**Calculated Poisson's ratio and density of crystals of space group Pm**

Here we collect 7 crystals of space group Pm together with their Poisson's ratio and density. Every value was calculated with PET-OMat-S+D3(BJ), using UPET 0.3.1.

| crystal | Poisson's ratio | density (g/cm³) |
|---|---|---|
| SiSnSe2S2 | 0.2741 | 4.6 |
| AlGaSbAs | 0.2678 | 4.7 |
| AlGaIn2Te2Se2 | 0.2693 | 5.2 |
| Mg4Pb2I11Br | 0.2707 | 5.2 |
| Sb4Te2Se3S | 0.2847 | 6.1 |
| Cd3Hg3Te4S2 | 0.3661 | 6.6 |
| W3MoTe2Se3S3 | 0.2466 | 8.4 |

The density ranges from 4.6 g/cm³ for SiSnSe2S2 up to 8.4 g/cm³ for W3MoTe2Se3S3. In this table, the Poisson's ratio and the density show no clear relation to each other.